The density of states near the Fermi level and mean nearest-neighbour distance in this table belong to 15 crystals of two elements and result from calculations with PBE in Quantum ESPRESSO 7.5. The mean atomic mass is not a result of the calculations. It follows directly from the formula.

```
crystal             DOS within 0.2 eV of the Fermi level (states/eV per atom)  mean atomic mass (u)  mean nearest-neighbour distance (Å)
Li2Zn (P6/mmm)                                                           0.45                  26.4                                 2.61
TiSi2 (fluorite)                                                         1.06                  34.7                                 2.58
Al4In (I4/mmm)                                                           0.44                  44.5                                 2.87
MoB (I4_1/amd)                                                           0.34                  53.4                                 2.09
TiAs (P6_3/mmc)                                                          0.47                  61.4                                 2.57
ZnNi (R-3m)                                                              0.77                  62.0                                 2.53
NiGe (zinc blende)                                                       0.54                  65.7                                 2.31
CuRu (WC type)                                                           1.31                  82.3                                 2.64
Ba3N (P6_3/mcm)                                                          0.77                 106.5                                 2.74
BiS (rock salt)                                                          0.75                 120.5                                 2.97
MgHg2 (I4/mmm)                                                           0.28                 141.8                                 2.98
AlW3 (Fm-3m)                                                             0.84                 144.6                                 2.74
YPt3 (Cu3Au type)                                                        0.73                 168.5                                 2.92
ReW4 (C2/m)                                                              0.71                 184.3                                 2.73
BaPt5 (P6/mmm)                                                           0.66                 185.5                                 2.80
```

Knowing the mean atomic mass of a crystal here tells you little about its density of states near the Fermi level. CuRu has the highest density of states near the Fermi level in the table, 1.31 states/eV per atom, and MgHg2 has the lowest, 0.28 states/eV per atom.